We compute the energy above the bulk, maximum atomic spin moment and work function of 17 single layers with PBE+D3(BJ), using VASP, and collect the results in the table.

```
crystal,energy above the bulk (J/m²),max. spin moment of an atom (μB),work function (eV)
Ni3CuI8,0.3,1.2,5.26
VPt3Se8,0.7,1.3,5.26
VClO,0.3,1.9,5.18
CoO2,0.3,0.8,7.69
VCl3,0.2,1.8,5.85
TiCl3,0.2,0.8,5.21
LaNdBr4,0.3,3.5,3.88
LaCeTeI2,0.3,1.1,3.81
LaCeTe6,0.5,0.5,4.79
NbVSe4,0.6,1.0,4.95
Hf2VSe6,0.5,1.2,5.43
NbFeTe3,0.6,2.2,4.74
VPt2Se6,0.7,1.3,5.16
Ca2FeClO3,0.5,3.4,4.75
VSbSe4,0.5,1.0,5.32
VSe2,0.6,0.6,4.96
TiBr3,0.3,0.8,4.96
```

The work function does not follow the maximum atomic spin moment in any clear way here. LaNdBr4 shows the largest maximum atomic spin moment in the table (3.5 μB), while LaCeTe6 shows the smallest (0.5 μB).